# Minimum direct gaps of crystals of space group C222 that contain oxygen: calculated values

The minimum direct gaps of 13 crystals of space group C222 that contain oxygen were obtained from PBE calculations performed with GPAW 26.7.0 and are collected in the table. Structural relaxation had been performed with PBEsol before the calculations reported here. Unlike the other quantities, the mean atomic mass follows from the composition alone and was not obtained from the calculations.

| crystal | mean atomic mass (u) | minimum direct gap (eV) |
|---|---|---|
| SnC2O6 | 27 | 2.257 |
| ZrHfTi2O8 | 41 | 2.292 |
| ZrTi3O8 | 30 | 2.308 |
| Hf3TiO8 | 59 | 2.961 |
| Zr2HfTiO8 | 45 | 3.058 |
| Si2SnO6 | 30 | 3.345 |
| Ge2CO6 | 28 | 3.421 |
| ZrHfSi2O8 | 38 | 3.472 |
| Ti2SnO6 | 34 | 3.518 |
| Hf2GeO6 | 58 | 4.598 |
| Si2GeO6 | 25 | 4.772 |
| HfSi2O6 | 37 | 5.271 |
| Si2CO6 | 18 | 6.172 |

The extremes of the minimum direct gap are given by Si2CO6 with 6.172 eV at the upper end and by SnC2O6 with 2.257 eV at the lower end. From the values obtained, no clear connection between the mean atomic mass and the minimum direct gap is found. The mean atomic mass of Hf3TiO8, 59 u, is close to that of Hf2GeO6, 58 u. The minimum direct gap, however, is 2.961 eV for Hf3TiO8 and 4.598 eV for Hf2GeO6. The mean minimum direct gap is 4.606 eV for the 5 crystals that contain silicon and 3.052 eV for those that do not. It should be kept in mind that the synthesis of all these crystals is not demonstrated by such calculations, and some are known only on paper.